**Table of band gap and density for crystals of space group Imma**

The band gap and density given here for 14 crystals of space group Imma are results of LDA calculations run in SIESTA. A calculated result does not prove that a crystal can be made. Some of the crystals in this set exist only on paper.

| crystal | band gap (eV) | density (g/cm³) |
|---|---|---|
| TiSnSe4 | 0.00 | 5.61 |
| SrCaF4 | 6.87 | 4.04 |
| AlCuW | 0.00 | 11.74 |
| Zr3TiN2 | 0.00 | 6.63 |
| MgAlGaO4 | 4.02 | 4.46 |
| TiSnTe4 | 0.00 | 6.42 |
| InCuSnO4 | 0.00 | 6.88 |
| SnPb3O4 | 0.56 | 8.85 |
| AlCuPt | 0.00 | 12.24 |
| MgSnO2 | 1.55 | 4.53 |
| AlInCdO4 | 1.55 | 6.36 |
| TiVW | 0.00 | 10.25 |
| SnSO | 0.67 | 5.07 |
| SrSnO3 | 1.81 | 6.44 |

The density ranges from 4.04 g/cm³ for SrCaF4 to 12.24 g/cm³ for AlCuPt. Most crystals with a higher density show a smaller band gap. Compared with TiSnSe4, SnPb3O4 goes against the tendency. Its density is higher (8.85 g/cm³ against 5.61 g/cm³), but its band gap is larger (0.56 eV against 0.00 eV).